# Computed Young's modulus, bulk modulus and volume per atom in crystals that contain yttrium

This table holds 9 crystals that contain yttrium. The Young's modulus, bulk modulus and volume per atom shown for each were calculated with SevenNet-0 in SevenNet 0.13.0.

```
crystal               Young's modulus (GPa)  bulk modulus (GPa)  volume per atom (Å³)
Y6ScAlN8 (C2/m)                       209.9              161.18                13.645
YSc2In2N5 (Immm)                      221.7              175.03                12.822
YSc2InO6 (Cm)                          84.5              127.58                13.477
LaY5Nb2O14 (C2/m)                     176.9              130.55                13.740
YInN2 (P3m1)                           86.9              102.62                17.274
YGa3O6 (R3)                           160.9              161.52                11.108
Y3ScGa2N6 (C2/m)                      128.3              171.13                12.701
LuY2Bi3O9 (P31m)                       86.8              119.42                14.634
YRuBi (half-Heusler)                   70.3               84.10                24.321
```

The volume per atom ranges from 11.108 Å³ for YGa3O6 up to 24.321 Å³ for YRuBi. As a rule, where the volume per atom is larger, the bulk modulus is lower. Not every pair fits. The bulk modulus of YSc2In2N5 is higher than that of YGa3O6 (175.03 GPa against 161.52 GPa), although the volume per atom of YSc2In2N5 is larger (12.822 Å³ against 11.108 Å³).